**Point defects in crystals that contain calcium: gap between filled and empty levels, change in volume per atom and maximum atomic spin moment**

This table gives calculated values of the gap between filled and empty levels, change in volume per atom and maximum atomic spin moment for 8 point defects in crystals that contain calcium, with every calculation done in the unnamed plane-wave code at the r2SCAN+D3(BJ) level.

```
crystal   crystal structure                      defect  gap between filled and empty levels (eV)  change in volume (%)  max. spin moment of an atom (μB)
Ca2SiO4              I4/mmm  Sb-doped, cell of 35 atoms                                      0.34                 7.135                              0.22
CaGe2O5                Pbam  In-doped, cell of 32 atoms                                      0.00                 3.852                              0.24
CaSnO3                  R-3   P-doped, cell of 40 atoms                                      1.16                 3.098                              0.49
CaTa4O11             P6_322  Hf-doped, cell of 32 atoms                                      0.54                 1.914                              0.41
CaV2O5                 Pmmn                    12.5% Nb                                      0.00                 1.304                              0.99
CaZnC2O6                R-3  Al-doped, cell of 40 atoms                                      0.00                 0.866                              0.16
Ca2Nb2O7              Fd-3m  Na-doped, cell of 44 atoms                                      0.26                 0.032                              0.42
CaTiO3                 Pnma   V-doped, cell of 40 atoms                                      0.52                -0.386                              0.79
```

There is no clear link between the gap between filled and empty levels and the maximum atomic spin moment in the data collected here.